We ran r2SCAN calculations in VASP 6.6.1 for 10 films with (11-20) faces that contain tellurium, and the table gives their ionisation energy and minimum direct gap.

```
crystal             crystal structure    film  ionisation energy (eV)  minimum direct gap (eV)
PbTe(11-20)                 NiAs type  13.5 Å                   4.596                     1.04
Sn3TeSe2(11-20)                 P-3m1   8.7 Å                   4.694                     0.98
NiTeSe(11-20)                    P3m1   3.7 Å                   4.756                     0.64
Ge3Sn2Te4Se(11-20)                R3m   6.4 Å                   4.960                     0.87
ZnCdTe2(11-20)                   P3m1   8.8 Å                   5.644                     2.24
Zn2TeSe(11-20)                    R3m   6.2 Å                   5.674                     2.24
ZnCd2TeSe2(11-20)                P3m1   6.6 Å                   5.743                     1.91
MgCdTe2(11-20)                   P3m1   9.2 Å                   5.927                     2.53
Cd2TeSe(11-20)                   P3m1   4.5 Å                   5.969                     2.58
MgTe(11-20)                  wurtzite   6.9 Å                   6.045                     3.33
```

No crystal here exceeds the ionisation energy of MgTe(11-20), which is 6.045 eV, and none falls below that of PbTe(11-20), which is 4.596 eV. Crystals with a higher ionisation energy mostly have a larger minimum direct gap as well. NiTeSe(11-20) and PbTe(11-20) go against this. The ionisation energy is 4.756 eV for NiTeSe(11-20) and 4.596 eV for PbTe(11-20), while the minimum direct gap is 0.64 eV for NiTeSe(11-20) and 1.04 eV for PbTe(11-20), so NiTeSe(11-20) has the smaller minimum direct gap despite its higher ionisation energy. For the 4 crystals that contain cadmium, the mean ionisation energy is 5.821 eV. For all other crystals it is 5.121 eV.